Table of change in volume per atom, density of states near the Fermi level and distance to the site's neighbours for point defects in crystals that contain oxygen

For 12 point defects in crystals that contain oxygen, change in volume per atom, density of states near the Fermi level and distance to the site's neighbours were computed at the PBE level with CP2K, as listed below.

\begin{tabular}{lrrrrr}
\hline
crystal & crystal structure & defect & change in volume (\%) & DOS within 0.4 eV of the Fermi level (states/eV per atom) & mean distance to neighbours (Å) \\
\hline
Ba2TiTaO6 & P4/mmm & 16.7\% N & 3.17 & 0.00 & 2.085 \\
Ba2MgReO6 & Fm-3m & 16.7\% N & 1.19 & 0.00 & 2.066 \\
Ba2TaSnO6 & P4/mmm & 8.33\% H & 4.29 & 0.11 & 2.292 \\
Y2BiO2 & I4/mmm & 10\% S & 4.08 & 0.14 & 2.512 \\
WO2 & rutile & 6.25\% N & 0.75 & 0.32 & 1.945 \\
TaVO4 & Cmmm & 25\% Cl & 21.03 & 0.35 & 2.506 \\
TaWO4 & Cmmm & 25\% Cl & 16.69 & 0.43 & 2.521 \\
IrO2 & P4\_2/mnm & N-doped, cell of 24 atoms & -0.02 & 0.45 & 1.929 \\
NbWO4 & Cmmm & 25\% N & 0.93 & 0.50 & 1.994 \\
Ti2NbWO8 & Pm & 12.5\% F & 2.66 & 0.52 & 2.184 \\
TiRuO4 & P-42\_1m & 6.25\% N & 1.30 & 0.52 & 2.081 \\
RhRuO4 & P2\_1/c & 6.25\% As & 3.90 & 0.59 & 2.164 \\
\hline
\end{tabular}

The change in volume per atom is largest for TaVO4 with 25% Cl at 21.03 % and smallest for N-doped IrO2 at -0.02 %. As a rule, the entries with larger changes in volume per atom also show larger distances to the site's neighbours. Counterexample: Ba2TiTaO6 with 16.7% N, change in volume per atom 3.17 %, distance to the site's neighbours 2.085 Å, against Ti2NbWO8 with 12.5% F, change in volume per atom 2.66 %, distance to the site's neighbours 2.184 Å. The change in volume per atom is larger for Ba2TiTaO6 with 16.7% N, the distance to the site's neighbours smaller. For the remaining entries the mean change in volume per atom is 1.85 %, against 11.29 % for the 4 that contain tantalum.